The table below lists the mean nearest-neighbour distance and work function of 15 films that contain boron, all calculated with PBE in GPAW.

```
crystal,crystal structure,film,mean nearest-neighbour distance (Å),work function (eV)
Ta2Nb3B5(001),–,"8 Å, Ta at the surface",2.075,3.615
YB4(100),P4/mbm,10.6 Å,1.875,3.727
LaB5P(110),P4mm,8.9 Å,1.867,3.934
Ta3B2(100),P4/mbm,12.4 Å,2.188,4.124
Ta7V2B6(100),–,"9 Å, V at the surface",2.148,4.230
W2B(101),I4/mcm,5.4 Å,2.302,4.282
V2WB3(001),–,"9 Å, W at the surface",2.005,4.287
Ta7Mo2B6(100),–,"9 Å, Mo at the surface",2.160,4.379
Fe2MoB4(001),Immm,18.9 Å,1.948,4.447
FeCoNi2B2(110),Fmm2,3.6 Å,1.954,4.496
Co2NiB3(100),–,"8 Å, Ni at the surface",1.927,4.548
LaB12(001),Fm-3m,7.6 Å,1.761,4.620
TaB(001),rock salt,13.8 Å,2.261,4.849
Ni2B(101),I4/mcm,6.5 Å,2.026,4.860
VB2(11-20),–,"8 Å, V at the surface",1.899,5.180
```

No clear connection between the work function and the mean nearest-neighbour distance emerges from these data. Of the crystals in the table, VB2(11-20) has the largest work function, at 5.180 eV, and Ta2Nb3B5(001) the smallest, at 3.615 eV.